# Minimum direct gaps for a set of crystals that contain sulfur

The table below lists the minimum direct gaps of 17 crystals that contain sulfur, as calculated with PW91 in GPAW 26.7.0. The structural parameters on which these values rest were obtained in an earlier relaxation with PBE+D3(BJ). While the other quantities are calculated, the mean atomic mass is fixed by the chemical formula.

| crystal | structure | mean atomic mass (u) | minimum direct gap (eV) |
|---|---|---|---|
| ZrSeS | P3m1 | 67.42 | 1.20 |
| WS2 | P6_3/mmc | 82.65 | 1.83 |
| Hf2SnS6 | C2/m | 74.23 | 1.26 |
| HfSeS | P6_3mc | 96.51 | 1.52 |
| GaInSeS | P3m1 | 73.89 | 0.64 |
| W2Mo2Se3S5 | P3m1 | 79.73 | 1.08 |
| HfSeS | P3m1 | 96.51 | 1.55 |
| SnSeS | P6_3mc | 76.58 | 0.90 |
| ZrHf3Se7S | Cm | 100.96 | 0.22 |
| Hf5Se4S6 | Cm | 93.38 | 0.64 |
| WMo3S8 | P-6m2 | 60.68 | 1.56 |
| ScGaS3 | P3m1 | 42.17 | 1.27 |
| MoSeS | P-6m2 | 68.99 | 0.85 |
| W2Mo2Se5S3 | P3m1 | 87.55 | 0.63 |
| W3MoSe4S4 | Cm | 90.97 | 1.33 |
| SnSeS | P3m1 | 76.58 | 1.19 |
| MoSeS | R3m | 68.99 | 1.62 |

For this set of crystals, knowing the minimum direct gap gives little indication of the mean atomic mass. With 1.83 eV, WS2 shows the largest minimum direct gap of the set, while ZrHf3Se7S, with 0.22 eV, shows the smallest.